Lattice parameter a and lattice parameter b in crystals of space group Pm that contain arsenic

Below are 11 crystals of space group Pm that contain arsenic. For each, the lattice parameter a and lattice parameter b are given. The values come from PBEsol calculations in ABINIT 10.8.3.

```
crystal,a (Å),b (Å)
Ga2Sb2AsP3,6.2505,3.82
Al2Ga2AsP3,6.3985,3.89
AlGa3As2P2,5.5445,3.93
Ga2In2AsP3,6.6391,4.01
AlGa3SbAs2P,5.7090,4.05
Al3GaSbAs2P,7.0221,4.06
GaInAsP,7.0782,4.07
AlGa3Sb2As2,5.8620,4.17
Al3GaSb2As2,7.2271,4.18
Ga2In2SbAs2P,5.9110,4.18
GaIn3SbAs2P,6.0414,4.26
```

Al3GaSb2As2 has the largest lattice parameter a in the table, 7.2271 Å. AlGa3As2P2 has the smallest lattice parameter a, 5.5445 Å. The lattice parameter b does not predict the lattice parameter a here. No clear tendency is visible. The lattice parameter b is almost equal for AlGa3Sb2As2 (4.17 Å) and Al3GaSb2As2 (4.18 Å). The lattice parameter a is not: 5.8620 Å against 7.2271 Å.